**Band gap and mean nearest-neighbour distance in crystals of space group R-3m**

The table holds calculated band gap and mean nearest-neighbour distance. It covers 11 crystals of space group R-3m. The calculations used HSE06 in VASP. Mean atomic mass comes from the chemical formula alone, not from the calculations.

| crystal | mean atomic mass (u) | band gap (eV) | mean nearest-neighbour distance (Å) |
|---|---|---|---|
| MgZrN2 | 35.9 | 2.1 | 2.23 |
| Sc4CuAg3O8 | 43.4 | 3.4 | 2.04 |
| ScInS2 | 56.0 | 0.8 | 2.74 |
| Si7Ge | 33.7 | 0.0 | 2.47 |
| Cs2Ge2O3 | 65.6 | 1.8 | 2.25 |
| Li | 6.9 | 0.0 | 3.05 |
| Cs2Sn2O3 | 78.7 | 1.7 | 2.39 |
| KN3 | 20.3 | 5.4 | 1.60 |
| Cs2Pb2O3 | 104.0 | 2.1 | 2.47 |
| AuIrSe2 | 136.8 | 1.6 | 2.44 |
| InAuS2 | 94.0 | 1.9 | 2.37 |

There is a negative tendency. Where the band gap is larger, the mean nearest-neighbour distance is mostly smaller. Not every pair fits. For Cs2Pb2O3 the band gap is 2.1 eV and the mean nearest-neighbour distance is 2.47 Å. For Cs2Ge2O3 they are 1.8 eV and 2.25 Å. The mean nearest-neighbour distance of Cs2Pb2O3 is larger, although its band gap is larger.